### Band gaps of crystals of space group P-4m2

For 10 crystals of space group P-4m2, the band gaps were calculated with revPBE, using Quantum ESPRESSO, and the results are collected in the following table. The structures used here are those obtained from a previous relaxation with PBEsol. Unlike the other quantities, the mean atomic mass is not calculated but derived from the chemical formula.

```
crystal        band gap (eV)  mean atomic mass (u)
Hf3GeO8                  4.7                    61
HfTiO4                   2.4                    48
Zr2HfSiO8                1.9                    43
GaAlP2                   1.7                    40
ScInN2                   1.4                    47
HfGeO4                   1.2                    53
Al2SbP                   0.7                    52
Be2Fe2CoNiSi2            0.0                    38
Ga2AsN                   0.0                    57
Hg4TeS3                  0.0                   128
```

Of the crystals in the table, 4 contain hafnium. Their mean band gap is 2.5 eV, while that of the remaining crystals is 0.6 eV. In these data, knowledge of the mean atomic mass gives little indication of the band gap.